### Crystals that contain arsenic and their density of states near the Fermi level and Fermi velocity

The table that follows gathers 13 crystals that contain arsenic together with their density of states near the Fermi level and Fermi velocity. The values are not measured but calculated, with rev-vdW-DF2 as implemented in CP2K. The column of mean atomic masses stands apart from the others: its values follow from the composition alone.

| crystal | structure | DOS within 0.2 eV of the Fermi level (states/eV per atom) | mean Fermi velocity (×10⁵ m/s) | mean atomic mass (u) |
|---|---|---|---|---|
| TaNbAsP | Imm2 | 0.15 | 3.3 | 95 |
| NbAs2 | I4/mmm | 0.50 | 7.9 | 81 |
| TaAsF | P3m1 | 0.30 | 7.1 | 92 |
| WAs | I4_1md | 0.66 | 4.0 | 129 |
| TaAs | wurtzite | 1.14 | 4.2 | 128 |
| MoAs2 | I4/mmm | 0.70 | 5.3 | 82 |
| MoAs | I4_1md | 0.74 | 3.3 | 85 |
| Ag3As | Pmm2 | 0.32 | 7.2 | 100 |
| GePbAs2 | R3m | 0.15 | 3.2 | 107 |
| TaAs2 | I4/mmm | 0.47 | 8.7 | 110 |
| TaAsCl | R3m | 0.56 | 3.5 | 97 |
| WAs | wurtzite | 1.01 | 3.3 | 129 |
| CdGeAsP | R3m | 0.36 | 3.8 | 73 |

For these crystals, Fermi velocity and mean atomic mass seem to vary independently of one another. No crystal in the table exceeds TaAs2 in Fermi velocity (8.7 ×10⁵ m/s), and none falls below GePbAs2 (3.2 ×10⁵ m/s).